This table gathers calculated values of the static permittivity, effective electron mass and maximum zone-centre phonon frequency without LO shift for 10 crystals of three elements. All of them come from PBE+D3(BJ) calculations run in the unnamed plane-wave code.

```
crystal   structure  static relative permittivity  electron mass (mₑ)  max. phonon at Γ, no LO shift (cm⁻¹)
YGaN2         P-4m2                          13.5               0.222                                   599
MgCdCl4        C2/m                           6.4               0.453                                   295
W2SeS3         P3m1                          12.2               0.499                                   432
SiSeS          P3m1                          13.6               0.320                                   516
Al2TeSe         R3m                           9.5               0.357                                   447
GeSiC2        P-6m2                          15.8               0.398                                   921
CaCdBr4        P2/m                           7.0               0.373                                   224
CdHgCl4        C2/m                           8.3               0.422                                   217
Sc2H3Br3        R32                          11.3               0.853                                  1478
AlCuS2         R-3m                           9.8               0.386                                   487
```

The largest effective electron mass in this set belongs to Sc2H3Br3 (0.853 mₑ), and the smallest effective electron mass belongs to YGaN2 (0.222 mₑ). The effective electron mass gives little indication of the static permittivity here, since the two do not follow each other in any clear way.